This section reports calculated Poisson's ratio, Grüneisen parameter and linear thermal expansion coefficient at 300 K for 11 crystals of space group Pmma. All values were obtained with PBEsol as implemented in VASP 6.6.1.

\begin{tabular}{lrrr}
\hline
crystal & Poisson's ratio & Grüneisen parameter at 300 K & linear thermal expansion at 300 K (×10⁻⁶/K) \\
\hline
IrW & 0.264 & 2.204 & 5.5 \\
IrMo & 0.262 & 2.189 & 5.8 \\
PtW & 0.287 & 2.258 & 6.1 \\
PtRe & 0.318 & 2.474 & 6.4 \\
PtMo & 0.281 & 2.237 & 6.5 \\
TaPt & 0.306 & 2.344 & 7.4 \\
NbPt & 0.295 & 2.274 & 7.6 \\
ScTi & 0.290 & 0.897 & 7.8 \\
VPt & 0.288 & 2.205 & 8.0 \\
CdAu & 0.410 & 3.305 & 21.2 \\
MgCd & 0.311 & 1.957 & 24.9 \\
\hline
\end{tabular}

At the two ends of the range in Poisson's ratio are IrMo, with 0.262, and CdAu, with 0.410. As a rule, the crystals whose linear thermal expansion coefficient at 300 K is larger are also those whose Poisson's ratio is higher. The tendency is not without exceptions. Not every pair follows the trend, however. VPt has a larger linear thermal expansion coefficient at 300 K than PtRe, with 8.0 ×10⁻⁶/K compared with 6.4 ×10⁻⁶/K, but its Poisson's ratio of 0.288 is lower than the 0.318 of PtRe.